## Results for films with (110) faces: band gap and ionisation energy

The table lists the band gap and ionisation energy of 6 films with (110) faces, as calculated with HSEsol in VASP. The crystal structures had been relaxed with PBE before these calculations.

| crystal | crystal structure | film | band gap (eV) | ionisation energy (eV) |
|---|---|---|---|---|
| SnS(110) | Pnma | 5.7 Å | 1.4 | 5.8 |
| KI(110) | CsCl type | 9.2 Å | 3.9 | 5.7 |
| InP(110) | zinc blende | 10.5 Å | 1.7 | 5.6 |
| HgTe(110) | zinc blende | 7.1 Å | 1.3 | 5.5 |
| SiGe(110) | zinc blende | 6.0 Å, H-capped | 2.2 | 5.2 |
| CsH(110) | CsCl type | 5.4 Å | 2.8 | 3.4 |

Within this table, the ionisation energy and the band gap appear to be unrelated.